The formation energy, minimum optical phonon frequency and lattice parameter a of 6 crystals with the fluorite structure were computed at the LDA level with VASP. The table below gives the results. Mean atomic masses were taken from the chemical formulas, not from the calculations.

\begin{tabular}{lrrrr}
\hline
crystal & formation energy (eV/atom) & min. optical phonon at Γ (cm⁻¹) & mean atomic mass (u) & a (Å) \\
\hline
NiSi2 & -0.46 & 314 & 38 & 5.36 \\
RuSi2 & -0.29 & 267 & 52 & 5.61 \\
CaCl2 & -2.61 & 176 & 37 & 6.53 \\
SrCl2 & -2.73 & 156 & 53 & 6.81 \\
BaCl2 & -2.81 & 144 & 69 & 7.17 \\
NiW2 & 0.78 & 127 & 142 & 5.67 \\
\hline
\end{tabular}

Crystals with a larger lattice parameter a mostly had a lower formation energy. An exception appeared between NiW2 and NiSi2. The lattice parameter a was 5.67 Å for NiW2 and 5.36 Å for NiSi2, but the formation energy was 0.78 eV/atom and −0.46 eV/atom, so the formation energy of NiW2 was higher. Across the table, the formation energy ranged from −2.81 eV/atom for BaCl2 to 0.78 eV/atom for NiW2. Averaged over the 3 crystals that contain chlorine, the formation energy was −2.72 eV/atom, against 0.01 eV/atom for the rest. Down one group of the periodic table, the formation energy fell steadily: CaCl2 −2.61 eV/atom, SrCl2 −2.73 eV/atom, BaCl2 −2.81 eV/atom.